For 13 point defects in crystals that contain germanium, the maximum shift of a host atom and outward shift of the neighbours were computed at the SevenNet-0 level with SevenNet. The table gives the results.

| crystal | crystal structure | defect | max. shift of a host atom (Å) | mean outward shift of neighbours (Å) |
|---|---|---|---|---|
| Ge7Sn | Amm2 | Ge vacancy (site 3 of 5), cell of 31 atoms | 2.11 | -0.6 |
| Si5Ge7 | Cm | Si vacancy (site 4 of 5), cell of 35 atoms | 2.05 | -0.5 |
| Ge3Sn | P6_3mc | Ge vacancy (next to 1 Ge and 3 Sn), cell of 31 atoms | 0.40 | -0.4 |
| Si2Ge | Cm | Si vacancy (site 8 of 8), cell of 35 atoms | 0.52 | -0.2 |
| Hf2GeSnO8 | Cmmm | O vacancy (next to 1 Ge and 2 Hf), cell of 23 atoms | 0.67 | -0.1 |
| WSiGe2O8 | Immm | O vacancy (next to 2 Ge and 1 W), cell of 23 atoms | 0.78 | -0.1 |
| Si2GeN4 | Pm | N vacancy (site 1 of 8), cell of 27 atoms | 0.41 | -0.1 |
| WSiGe | Pm | W vacancy (site 4 of 4), cell of 23 atoms | 0.12 | 0.0 |
| Ni7PdSi4Ge4 | Pm | Ge vacancy (next to 6 Ni and 2 Si), cell of 31 atoms | 0.15 | 0.0 |
| SiGe7 | P-42m | Ge-on-Si antisite, −1.5% biaxial strain in the (001) plane, cell of 32 atoms | 0.04 | 0.0 |
| GeI2 | – | Ge vacancy, sheet, cell of 35 atoms | 0.13 | 0.0 |
| Si11Ge | Cm | Ge-on-Si antisite (site 7 of 11), cell of 36 atoms | 0.05 | 0.0 |
| Si3Ge3Sn2 | Pm | Sn-on-Si antisite (next to 1 Ge and 3 Sn), cell of 32 atoms | 0.23 | 0.2 |

As the outward shift of the neighbours grows, the maximum shift of a host atom tends to fall, though not in every case. Compare the O vacancy in Hf2GeSnO8 and the Ge vacancy in Ge3Sn: the outward shift of the neighbours is -0.1 Å for the O vacancy in Hf2GeSnO8 and -0.4 Å for the Ge vacancy in Ge3Sn, while the maximum shift of a host atom is 0.67 Å and 0.40 Å. Against the tendency, the maximum shift of a host atom of the O vacancy in Hf2GeSnO8 is larger. No crystal in the table exceeds the maximum shift of a host atom of the Ge vacancy in Ge7Sn, and none falls below that of the Ge-on-Si antisite in SiGe7.